## Table of band gaps for crystals of space group I-4m2 that contain arsenic

The band gaps given here for 9 crystals of space group I-4m2 that contain arsenic are calculated values, obtained with PBE in Quantum ESPRESSO 7.5. Prior to these calculations, the structures were relaxed with PBEsol. The mean atomic mass follows from the composition and is therefore not a calculated result.

| crystal | band gap (eV) | mean atomic mass (u) |
|---|---|---|
| Lu2AsPO8 | 4.28 | 48.65 |
| Al5SbAs2P2 | 0.96 | 46.85 |
| B3Sb2As | 0.71 | 58.48 |
| B3AsN2 | 0.70 | 22.56 |
| Al3BiAs2 | 0.60 | 73.30 |
| Ga5SbAs2P2 | 0.50 | 68.22 |
| In3Sb2As | 0.00 | 110.48 |
| Ga3Sb2As | 0.00 | 87.94 |
| In5SbAs2P2 | 0.00 | 90.77 |

Crystals with a larger band gap tend to have a lower mean atomic mass. An exception is formed by Lu2AsPO8 and B3AsN2: Lu2AsPO8 has the larger band gap (4.28 eV against 0.70 eV), yet its mean atomic mass is higher (48.65 u against 22.56 u). The band gap decreases at every step of the series Al5SbAs2P2 0.96 eV, Ga5SbAs2P2 0.50 eV, In5SbAs2P2 0.00 eV, in which a single element moves down its group. Measured band gaps are usually larger than those calculated with PBE.